Results for point defects in crystals that contain hafnium: distance to the site's neighbours and density of states near the Fermi level

VASP 6.6.1 calculations at the r2SCAN level provide the distance to the site's neighbours and density of states near the Fermi level listed here for 15 point defects in crystals that contain hafnium.

| crystal | crystal structure | defect | mean distance to neighbours (Å) | DOS within 0.4 eV of the Fermi level (states/eV per atom) |
|---|---|---|---|---|
| Hf2Ti4C3N3 | Cm | 25% Fe | 2.155 | 0.290 |
| ZrHfC | Pmn2_1 | Ta-doped, cell of 24 atoms | 2.199 | 0.542 |
| Zr2HfTiN4 | P4/mmm | 12.5% W | 2.230 | 0.366 |
| Zr4HfN5 | I4/mmm | 25% Ti | 2.238 | 0.356 |
| Zr3HfN4 | C2/m | 25% C | 2.285 | 0.276 |
| HfMoN2 | P-6m2 | Nb-doped, cell of 36 atoms | 2.294 | 0.274 |
| HfTaNb2C4 | Cmmm | 25% O | 2.358 | 0.269 |
| Zr3HfCN3 | P3m1 | 8.33% O | 2.449 | 0.231 |
| Hf6C5 | C2/m | P-doped, cell of 33 atoms | 2.451 | 0.236 |
| HfTi6N7 | I4/mmm | 14.3% S | 2.592 | 0.369 |
| Hf3Ti4TaSi8 | Pm | 12.5% Al | 2.647 | 0.372 |
| HfReSi | P-62m | 11.1% Ga | 2.707 | 0.332 |
| Hf2SiAs3 | P-4m2 | Pb-doped, cell of 24 atoms | 2.801 | 0.287 |
| Hf6NiSb2 | P-62m | 16.7% Bi | 3.007 | 0.562 |
| HfAl2 | P6_3/mmc | Sc-doped, cell of 36 atoms | 3.123 | 0.337 |

For this set of crystals, density of states near the Fermi level and distance to the site's neighbours vary without any clear connection. For Hf2Ti4C3N3 with 25% Fe, density of states near the Fermi level is 0.290 states/eV per atom and distance to the site's neighbours is 2.155 Å. For Pb-doped Hf2SiAs3, density of states near the Fermi level is nearly the same at 0.287 states/eV per atom, while distance to the site's neighbours is clearly different at 2.801 Å.